**Calculated surface energy, ionisation energy and band gap of films with (010) faces**

For 7 films with (010) faces we computed the surface energy, ionisation energy and band gap at the PBEsol level in GPAW. The results are given in the following table.

| crystal | crystal structure | film | surface energy (J/m²) | ionisation energy (eV) | band gap (eV) |
|---|---|---|---|---|---|
| PbF2(010) | Pnma | 7.7 Å | 0.25 | 6.6 | 4.35 |
| Ag2GeS3(010) | Cmc2_1 | 6.9 Å | 0.25 | 5.7 | 1.24 |
| Hg2SeS(010) | Cm | 4.3 Å | 0.16 | 5.5 | 1.47 |
| GeSnS2(010) | Cm | 3.9 Å | 0.19 | 4.9 | 1.15 |
| Si3Ge4C(010) | Cm | 9.4 Å | 0.85 | 4.8 | 0.19 |
| Sc2AlIn3N6(010) | C2/m | 14.4 Å | 1.98 | 3.9 | 0.41 |
| NbNO(010) | P2_1/c | 5.0 Å | 2.86 | 3.2 | 0.93 |

The largest band gap in the table belongs to PbF2(010) (4.35 eV), and the smallest to Si3Ge4C(010) (0.19 eV). There is a tendency for a higher ionisation energy to come with a larger band gap, with some exceptions. For Si3Ge4C(010) against NbNO(010) it works the other way: the higher ionisation energy belongs to Si3Ge4C(010) (4.8 eV against 3.2 eV), but the band gap of Si3Ge4C(010) is smaller (0.19 eV against 0.93 eV).